Density and mean nearest-neighbour distance across a set of crystals that contain nitrogen

In the following table, 17 crystals that contain nitrogen are compared by their density and mean nearest-neighbour distance. These values come from calculations with PET-MAD-S 1.6 in UPET. Unlike the other columns, the mean atomic mass was not calculated in the runs but simply worked out from the formula.

| crystal | structure | density (g/cm³) | mean atomic mass (u) | mean nearest-neighbour distance (Å) |
|---|---|---|---|---|
| TaMo2N3 | P-6m2 | 11.2 | 69.1 | 2.19 |
| Nb6CN2 | P312 | 8.0 | 66.4 | 2.17 |
| TaVCN | R3m | 10.7 | 64.5 | 2.11 |
| Zr2HfNbN4 | Cmmm | 9.0 | 63.7 | 2.26 |
| Zr2TaNb2N5 | R3m | 9.0 | 61.9 | 2.22 |
| Nb2Mo2CN3 | P3m1 | 8.5 | 54.0 | 2.18 |
| SnSeSN2 | I-4m2 | 5.5 | 51.6 | 2.11 |
| Y3ScGa4In4N12 | P3m1 | 7.1 | 50.7 | 2.23 |
| Ga2CuSnN4 | P-6m2 | 6.5 | 47.2 | 1.98 |
| Ti2NbMoN4 | P2/m | 7.1 | 42.6 | 2.12 |
| ZrTiN2 | R-3m | 6.4 | 41.8 | 2.19 |
| Sc2InN3 | I4/mmm | 5.8 | 41.1 | 2.23 |
| Nb2V2N5 | Cm | 6.4 | 39.7 | 2.01 |
| LaSc2AlN4 | I-4m2 | 5.1 | 39.0 | 2.17 |
| Al3Ga2InP2N4 | Cm | 4.4 | 37.8 | 2.02 |
| Ti2Al2CN | Imm2 | 4.0 | 29.3 | 2.04 |
| Al5GaN6 | Amm2 | 4.0 | 24.1 | 1.90 |

The mean density is 10.3 g/cm³ for the 3 crystals that contain tantalum and 6.3 g/cm³ for the others. Crystals with a higher mean atomic mass mostly have a higher density as well, although this is a tendency and not a strict rule. An exception is SnSeSN2: its mean atomic mass is higher than that of Ti2NbMoN4 (51.6 u against 42.6 u), yet its density is lower (5.5 g/cm³ against 7.1 g/cm³). It may seem surprising that SnSeSN2 is less dense than Ti2NbMoN4 while having the heavier atoms. The explanation is the volume per atom, which is 15.5 Å³ for SnSeSN2 and 9.9 Å³ for Ti2NbMoN4. Density is the mean atomic mass divided by this volume, and the larger volume outweighs the higher mass. Likewise, Nb6CN2 does not follow the pattern when it is compared with Zr2TaNb2N5. With 66.4 u for Nb6CN2 and 61.9 u for Zr2TaNb2N5, Nb6CN2 has the higher mean atomic mass, but its density is lower (8.0 g/cm³ against 9.0 g/cm³). The heavier atoms of Nb6CN2 would on their own raise the density, but they take up more room, at 13.7 Å³ per atom against 11.4 Å³ for Zr2TaNb2N5. As density is the mean atomic mass divided by the volume per atom, this is why Nb6CN2 ends up the less dense of the two.